For 7 crystals of space group P-4m2 that contain mercury, we calculated the density and lattice parameter a with PBE, using VASP 6.6.1. The results are collected in the following table. Keep in mind that volumes from PBE tend to be slightly larger than measured ones, which makes the densities slightly too low.

| crystal | density (g/cm³) | a (Å) |
|---|---|---|
| Hg2TeSe | 7.47 | 4.58 |
| Eu3LuCd2Hg2 | 9.22 | 5.43 |
| Hg2TeS | 7.33 | 4.48 |
| LiHgSnSb2 | 5.99 | 4.98 |
| LuAlHgC2 | 8.54 | 3.79 |
| RbCd2Hg2As3 | 7.13 | 5.15 |
| HgCdTe2 | 6.44 | 4.70 |

The largest lattice parameter a in the table belongs to Eu3LuCd2Hg2, with 5.43 Å, and the smallest to LuAlHgC2, with 3.79 Å. There is no clear connection between the density and the lattice parameter a of these crystals. The mean lattice parameter a is 5.09 Å for the 3 crystals that contain cadmium and 4.46 Å for all others.